Below are the minimum direct gap and mean nearest-neighbour distance of 9 crystals that contain tin. The values are results of r2SCAN calculations carried out with VASP 6.6.1. The mean atomic mass is not a result of the calculations. It follows directly from the chemical formula.

```
crystal        structure  mean atomic mass (u)  minimum direct gap (eV)  mean nearest-neighbour distance (Å)
Si3Sn               Fmm2                    51                    0.491                               2.4181
ZrPdSn      half-Heusler                   105                    1.282                               2.7546
MgSn3C4N8           R-3m                    34                    2.167                               1.5297
PtSnSeS3            Ima2                    81                    1.000                               2.4470
SnPb3Se4            Cmmm                   132                    0.156                               3.0549
Ca2ZrSnO6             Pm                    39                    3.777                               2.0993
SnSiO4              P321                    35                    2.999                               1.7428
Sr3ZrSn2O9        P4/mmm                    49                    3.043                               2.2061
Nb2SnPb3O9            Pm                    71                    2.460                               2.0507
```

- The minimum direct gap and the mean atomic mass tend to change in opposite directions: crystals with a larger minimum direct gap mostly have a lower mean atomic mass.
- One exception is Sr3ZrSn2O9. Its minimum direct gap is larger than that of MgSn3C4N8 (3.043 eV against 2.167 eV), but its mean atomic mass, 49 u, is higher than that of MgSn3C4N8, 34 u.
- The same kind of exception occurs for ZrPdSn and Si3Sn. Although ZrPdSn has the larger minimum direct gap of the two (1.282 eV against 0.491 eV), its mean atomic mass is higher: 105 u against 51 u.
- Of the crystals in the table, 4 contain oxygen. Their mean minimum direct gap is 3.070 eV, while that of the others is 1.019 eV.